**Calculated lattice parameter c and volume per atom for crystals of space group P4/nmm that contain carbon**

This memo covers 7 crystals of space group P4/nmm that contain carbon. For each one the table gives lattice parameter c and volume per atom, as calculated with r2SCAN in the unnamed code.

| crystal | c (Å) | volume per atom (Å³) |
|---|---|---|
| Ti2CN | 8.58 | 9.80 |
| LiNiBC | 7.58 | 10.94 |
| HfTaC2 | 9.08 | 11.74 |
| ZrTaC2 | 9.16 | 12.01 |
| YNiBC | 7.54 | 12.04 |
| NbAlC | 7.80 | 13.07 |
| CaGaC | 7.93 | 17.55 |

CaGaC comes out on top for volume per atom with 17.55 Å³, while Ti2CN sits at the bottom with 9.80 Å³. There is no obvious pattern connecting lattice parameter c with volume per atom in the table.